Below are 8 crystals that contain oxygen with their maximum zone-centre phonon frequency without LO shift, formation energy and mean nearest-neighbour distance. All values were calculated with MACE-MPA-0 using MACE.

<table>
<tr><th>crystal</th><th>structure</th><th>max. phonon at Γ, no LO shift (cm⁻¹)</th><th>formation energy (eV/atom)</th><th>mean nearest-neighbour distance (Å)</th></tr>
<tr><td>Sr3SiO</td><td>Pm-3m</td><td>249.72</td><td>-1.3525</td><td>2.732</td></tr>
<tr><td>ZrHfTiO6</td><td>Imm2</td><td>644.15</td><td>-3.3262</td><td>2.140</td></tr>
<tr><td>AlInO3</td><td>R-3</td><td>652.01</td><td>-2.3938</td><td>1.950</td></tr>
<tr><td>SrHf3O6</td><td>R32</td><td>653.03</td><td>-3.1344</td><td>2.100</td></tr>
<tr><td>HfNbSiO6</td><td>Imm2</td><td>665.51</td><td>-2.5973</td><td>1.985</td></tr>
<tr><td>NbGeAsO6</td><td>P312</td><td>667.13</td><td>-1.7734</td><td>1.953</td></tr>
<tr><td>NbSnPb2O6</td><td>Pmm2</td><td>796.65</td><td>-1.8398</td><td>2.059</td></tr>
<tr><td>ZrSi2GeO8</td><td>P3m1</td><td>1127.64</td><td>-2.6825</td><td>1.671</td></tr>
</table>

Values of formation energy range from -3.3262 eV/atom for ZrHfTiO6 to -1.3525 eV/atom for Sr3SiO. No clear link between the maximum zone-centre phonon frequency without LO shift and the formation energy appears in these data. Averaged over the 3 crystals that contain hafnium, the formation energy is -3.0193 eV/atom. The remaining crystals average -2.0084 eV/atom.